**Maximum shift of a host atom and outward shift of the neighbours across point defects in crystals that contain cadmium**

The values below are calculated with SevenNet-0 in SevenNet 0.13.0 and cover the maximum shift of a host atom and outward shift of the neighbours of 11 point defects in crystals that contain cadmium.

```
crystal       crystal structure                                                      defect  max. shift of a host atom (Å)  mean outward shift of neighbours (Å)
BeCdSi2P4                   I-4                         Si-on-Be antisite, cell of 32 atoms                          0.110                                   0.1
LiCdAg2                 Heusler                         Li-on-Cd antisite, cell of 32 atoms                          0.144                                  -0.1
ZnCd3Se2S2                  R3m           Zn-on-Cd antisite (site 1 of 3), cell of 32 atoms                          0.153                                  -0.1
MgZn2Cd3O6                 P3m1           Cd-on-Zn antisite (site 1 of 2), cell of 36 atoms                          0.197                                   0.2
Zn3CdO4                    P3m1                         Zn-on-Cd antisite, cell of 32 atoms                          0.214                                  -0.2
Zn4CdTe5                    R3m                  Zn vacancy (site 3 of 4), cell of 29 atoms                          0.275                                  -0.2
Cd3Hg3Te4Se2               P3m1                  Hg vacancy (site 1 of 3), cell of 35 atoms                          0.331                                  -0.3
MgCdI4                        –  I vacancy (next to 2 Cd and 1 Mg), sheet, cell of 35 atoms                          0.388                                   0.3
Zn2CdSe3                   P3m1        Se vacancy (next to 3 Cd and 1 Zn), cell of 23 atoms                          0.541                                  -0.3
Na2Li4CdCl8              I4/mmm                         Cl-on-Li antisite, cell of 30 atoms                          0.730                                   0.2
Cd5Te2SeS2                  R3m                   S vacancy (site 1 of 2), cell of 29 atoms                          0.741                                  -0.2
```

The maximum shift of a host atom ranges from 0.110 Å for the Si-on-Be antisite in BeCdSi2P4 to 0.741 Å for the S vacancy in Cd5Te2SeS2. We find no clear connection between the maximum shift of a host atom and the outward shift of the neighbours of these crystals. Close agreement in maximum shift of a host atom, 0.730 Å for the Cl-on-Li antisite in Na2Li4CdCl8 and 0.741 Å for the S vacancy in Cd5Te2SeS2, comes with a clear difference in outward shift of the neighbours, 0.2 Å and -0.2 Å.